# Longitudinal speed of sound, Debye temperature and volume per atom of crystals of space group Fm-3m

The table gives calculated longitudinal speed of sound, Debye temperature and volume per atom for 6 crystals of space group Fm-3m. The calculations were done in SIESTA 5.4.2 at the optB88-vdW level.

```
crystal     longitudinal speed of sound (km/s)  elastic Debye temperature (K)  volume per atom (Å³)
SrYPb6                                    2.50                         126.89                30.817
Cs2AgBiBr6                                2.83                         143.06                37.093
Cs2InAgBr6                                2.94                         152.84                34.577
Ba2ZrPbO6                                 5.81                         442.36                15.747
Ba2TiPbO6                                 5.85                         462.92                14.686
NbAlPb2O6                                 5.90                         469.57                12.407
```

Crystals with a higher longitudinal speed of sound mostly have a smaller volume per atom. This does not hold for Cs2AgBiBr6 and SrYPb6, though: the longitudinal speed of sound of Cs2AgBiBr6 is higher (2.83 km/s compared with 2.50 km/s), yet its volume per atom is larger than that of SrYPb6 (37.093 Å³ compared with 30.817 Å³). We split the table into the 3 crystals that contain oxygen and the others. The mean volume per atom is 14.280 Å³ for the first group and 34.162 Å³ for the second.